### Mean nearest-neighbour distance, minimum optical phonon frequency and longitudinal speed of sound of crystals that contain titanium

Below, 9 crystals that contain titanium are listed together with their mean nearest-neighbour distance, minimum optical phonon frequency and longitudinal speed of sound. All values were obtained from calculations with MACE-MPA-0 in MACE.

```
crystal              mean nearest-neighbour distance (Å)  min. optical phonon at Γ (cm⁻¹)  longitudinal speed of sound (km/s)
Ti2AlCu (Pmmm)                                     2.726                              129                               5.961
ZrTiMoSi6 (P2)                                     2.556                              148                               8.194
Ti5Ni4Pt4Ge3 (Pm)                                  2.505                               49                               4.273
Ti2PdPtSi2 (Pmn2_1)                                2.495                               84                               5.869
Ti7PdSi8 (Pm)                                      2.461                               62                               6.891
TiCoCu2 (Pmmm)                                     2.427                               87                               4.862
Hf2TiTaN4 (P2/m)                                   2.204                               53                               5.969
BaSrTiNbO6 (Pmmm)                                  2.187                             -103                               6.951
Ba2TiRuO6 (Fm-3m)                                  2.182                              125                               6.574
```

The longitudinal speed of sound ranges from 4.273 km/s for Ti5Ni4Pt4Ge3 to 8.194 km/s for ZrTiMoSi6. Within this set, the longitudinal speed of sound gives no clear indication of the mean nearest-neighbour distance. The 3 crystals that contain silicon have a mean longitudinal speed of sound of 6.985 km/s, against 5.765 km/s for the remaining ones. Imaginary phonon frequencies are listed in the table as negative values. Their presence shows that the structure is not stable in the given form.